### Calculated densities of states near the Fermi level of crystals of space group R-3m

This table gives densities of states near the Fermi level for 11 crystals of space group R-3m. The values are not measured. They were calculated with PBE, using CP2K 2026.2. The crystal structures were relaxed beforehand with a different method, r2SCAN. Unlike the other columns, the mean atomic mass is fixed by the formula and needs no calculation.

```
crystal    DOS within 0.2 eV of the Fermi level (states/eV per atom)  mean atomic mass (u)
ZrMoN2                                                          0.52                 53.80
HfNbO4                                                          0.97                 55.90
TaNb3C4                                                         0.36                 63.46
TaNb3N4                                                         0.46                 64.46
Ta2Nb3N5                                                        0.41                 71.07
HfVSi2                                                          0.84                 71.40
Cu3Pd3Sn2                                                       0.30                 93.41
HfWC2                                                           0.28                 96.59
GaCuTe2                                                         0.60                 97.12
Rh3Pb2S2                                                        0.54                112.46
Rh3Pb2Se2                                                       0.48                125.87
```

In this table, the mean atomic mass and the density of states near the Fermi level show no clear relation. The mean density of states near the Fermi level is 0.70 states/eV per atom for the 3 crystals that contain hafnium and 0.46 states/eV per atom for the crystals that do not.